Computed values of density and minimum optical phonon frequency for crystals of space group P4/mmm

The table below lists the density and minimum optical phonon frequency of 14 crystals of space group P4/mmm, all of which I calculated with rev-vdW-DF2 in CP2K 2026.2.

```
crystal,density (g/cm³),min. optical phonon at Γ (cm⁻¹)
ZrSiN2,5.35,-358.3
SiH2S,2.09,-111.9
BaPd2Bi2,8.86,-33.3
CaYSbS,4.36,23.0
BaPd2Sb2,7.43,25.1
K2PdCl4,2.70,85.5
BaPd2P2,6.54,87.2
ZrHfN2,10.45,174.6
HfNbCN,10.73,174.7
ZrHfC2,9.57,180.5
ZrNbC2,7.13,216.2
TiNbCN,6.62,236.2
ZrTiC2,5.78,240.2
TiAl,3.86,255.4
```

The minimum optical phonon frequency ranges from -358.3 cm⁻¹ for ZrSiN2 to 255.4 cm⁻¹ for TiAl. The minimum optical phonon frequency and the density do not seem to be related in any clear way here. I split the table into the 3 crystals that contain titanium and the rest. The first group has a mean minimum optical phonon frequency of 243.9 cm⁻¹, the second one of 42.1 cm⁻¹. I found that K2PdCl4 and BaPd2P2 are very close in minimum optical phonon frequency, with 85.5 cm⁻¹ and 87.2 cm⁻¹, while the density is 2.70 g/cm³ for the first and 6.54 g/cm³ for the second.

Where the table gives a negative phonon frequency, the frequency is really imaginary. I take this to mean that the structure is not stable in this form.